Here we have 9 crystals that contain rhodium, and for each one the table lists the elastic constant C12 and maximum zone-centre phonon frequency without LO shift, all calculated with PBEsol in VASP 6.6.1.

<table>
<tr><th>crystal</th><th>structure</th><th>C12 (GPa)</th><th>max. phonon at Γ, no LO shift (cm⁻¹)</th></tr>
<tr><td>Al3NiRhRu</td><td>P4mm</td><td>143</td><td>397.0</td></tr>
<tr><td>HfRhP</td><td>half-Heusler</td><td>154</td><td>257.8</td></tr>
<tr><td>LiMgRhSn</td><td>F-43m</td><td>82</td><td>372.4</td></tr>
<tr><td>RhPb</td><td>P6/mmm</td><td>101</td><td>224.6</td></tr>
<tr><td>SrRh2</td><td>cubic Laves</td><td>99</td><td>226.1</td></tr>
<tr><td>In2Rh</td><td>I4/mcm</td><td>98</td><td>229.9</td></tr>
<tr><td>YRh</td><td>CsCl type</td><td>100</td><td>146.2</td></tr>
<tr><td>LuRh2</td><td>cubic Laves</td><td>145</td><td>292.9</td></tr>
<tr><td>LiIn2Rh</td><td>Heusler</td><td>93</td><td>341.4</td></tr>
</table>

Nothing in the table has a maximum zone-centre phonon frequency without LO shift above that of Al3NiRhRu, 397.0 cm⁻¹, or below that of YRh, 146.2 cm⁻¹. Sorting these crystals by elastic constant C12 tells us nothing clear about their maximum zone-centre phonon frequency without LO shift. In elastic constant C12, Al3NiRhRu and LuRh2 are almost level, 143 GPa against 145 GPa. In maximum zone-centre phonon frequency without LO shift they are clearly apart, 397.0 cm⁻¹ against 292.9 cm⁻¹.